**Density of states near the Fermi level and Fermi velocity of crystals of two elements**

Table of density of states near the Fermi level and Fermi velocity for 10 crystals of two elements. The calculations were done in VASP 6.6.1 with r2SCAN. All geometries had been relaxed with rev-vdW-DF2 before this step. The column for mean atomic mass is just taken from the formula, no calculation involved.

```
crystal,structure,mean atomic mass (u),DOS within 0.2 eV of the Fermi level (states/eV per atom),mean Fermi velocity (×10⁵ m/s)
SnC,rock salt,65,0.39,6.8
WC,R3m,98,0.40,4.7
GePb,R-3m,140,0.44,10.1
CuO,P4/nmm,40,0.47,5.0
CuI2,C2/m,106,0.55,4.7
NiSe,NiAs type,69,0.62,4.1
CuBr2,C2/m,74,0.69,3.4
TaGe,R-3m,127,0.70,5.2
CuO,wurtzite,40,1.13,2.3
PdBr2,R-3m,89,1.70,2.2
```

Fermi velocity and density of states near the Fermi level tend to move in opposite directions here: where the Fermi velocity is higher, the density of states near the Fermi level is mostly lower. TaGe and WC don't fit this. The Fermi velocity of TaGe is higher (5.2 ×10⁵ m/s vs. 4.7 ×10⁵ m/s), but its density of states near the Fermi level of 0.70 states/eV per atom is higher than the 0.40 states/eV per atom of WC.